**Band gap, effective electron mass and lattice parameter a for a set of crystals of space group I-4m2 that contain selenium**

The table lists the band gap, effective electron mass and lattice parameter a of 6 crystals of space group I-4m2 that contain selenium, calculated with PBEsol in SIESTA 5.4.2.

| crystal | band gap (eV) | electron mass (mₑ) | a (Å) |
|---|---|---|---|
| Mg3Hg2Se5 | 0.7 | 0.10 | 4.3163 |
| ZnCd4Se5 | 0.7 | 0.07 | 4.2139 |
| CdPb4Se5 | 0.7 | 0.65 | 4.6468 |
| RbMg2AsSe | 0.6 | 0.14 | 4.6623 |
| Cd5Te3Se2 | 0.6 | 0.05 | 4.4989 |
| RbCa2AsSe | 0.3 | 0.25 | 4.8895 |

With 4.8895 Å, RbCa2AsSe has the largest lattice parameter a of all entries, whereas the lattice parameter a of ZnCd4Se5, 4.2139 Å, is the smallest. Lattice parameter a and band gap are negatively correlated in this set: crystals whose lattice parameter a is larger mostly have a smaller band gap. The trend does not hold for CdPb4Se5 and Cd5Te3Se2. Although the lattice parameter a of CdPb4Se5, 4.6468 Å, is larger than that of Cd5Te3Se2, 4.4989 Å, the band gap of CdPb4Se5 (0.7 eV) is larger than that of Cd5Te3Se2 (0.6 eV).